**Properties of crystals that contain tellurium: band gaps**

Calculations with G0W0@PBE, performed in VASP, provide the band gaps of the 12 crystals that contain tellurium shown below. The calculations start from structures previously relaxed with PBEsol. Unlike the other columns, the mean atomic mass is derived from the formula rather than from the calculations.

```
crystal       structure  band gap (eV)  mean atomic mass (u)
CdTe             P6_222          0.658                   120
LaYTe3             P3m1          1.302                   122
ZnCdTeSe            R3m          1.522                    96
ZnBeCdTe3          P3m1          2.122                    95
ZnTe        zinc blende          2.282                    96
CaZnTeSe           P3m1          2.471                    78
Mg3TeSeS           P3m1          2.779                    52
Sr2TeSe          P4/mmm          2.922                    95
Sr2TeS           P4/mmm          2.977                    84
LiAlTe2           I-42d          3.229                    72
K2Te       antifluorite          3.740                    69
K2TeCl6           Fm-3m          4.027                    46
```

Among these crystals, K2TeCl6 shows the largest band gap (4.027 eV), while CdTe shows the smallest (0.658 eV). A higher mean atomic mass tends to go with a smaller band gap, although the relation is not strict. Against this tendency, the band gap of Sr2TeSe is larger than that of CaZnTeSe, 2.922 eV as opposed to 2.471 eV, even though Sr2TeSe has the higher mean atomic mass of the two (95 u as opposed to 78 u). Sr2TeS likewise departs from the trend. Its mean atomic mass (84 u) is higher than that of Mg3TeSeS (52 u), while its band gap, at 2.977 eV, is larger than the 2.779 eV of Mg3TeSeS. The band gap of ZnCdTeSe is 1.522 eV, that of Sr2TeSe is 2.922 eV, even though their mean atomic mass is nearly identical (96 u and 95 u).